## Computed volume per atom and density of crystals of two elements

This table collects calculated values of volume per atom and density for 18 crystals of two elements. The calculations used PBE as implemented in VASP.

| crystal | volume per atom (Å³) | density (g/cm³) |
|---|---|---|
| Pt2Ge (P-62m) | 15.9 | 16.2 |
| SrIr3 (Cu3Au type) | 17.7 | 15.6 |
| TaAs (CsCl type) | 16.7 | 12.7 |
| AgBi (rock salt) | 26.4 | 9.9 |
| GeSn5 (P-3m1) | 26.7 | 6.9 |
| Mo2C3 (Pm-3m) | 12.4 | 6.1 |
| MgSe5 (F-43m) | 22.6 | 5.1 |
| Si3Sn2 (P-6m2) | 21.9 | 4.9 |
| GaAs3 (P6/mmm) | 25.0 | 4.9 |
| Ti3B (I4/mmm) | 13.7 | 4.7 |
| Si2Sn (I4/mmm) | 21.1 | 4.6 |
| Ca3W (Cu3Au type) | 28.4 | 4.4 |
| Ti4C3 (R3m) | 12.6 | 4.3 |
| Si4Ge (Im-3m) | 18.9 | 3.2 |
| BeS (P4_12_12) | 14.6 | 2.3 |
| Al2Cl (P4_2/nmc) | 21.7 | 2.3 |
| LiCl (Cm) | 17.1 | 2.1 |
| AlP5 (P-62m) | 31.1 | 1.6 |

- No clear trend links the density to the volume per atom here.
- A crystal's density equals the mean mass of its atoms over the volume each atom occupies. For masses in u and volumes in Å³, the factor 1.6605 converts this ratio to g/cm³.
- The density ranges from 1.6 g/cm³ for AlP5 to 16.2 g/cm³ for Pt2Ge.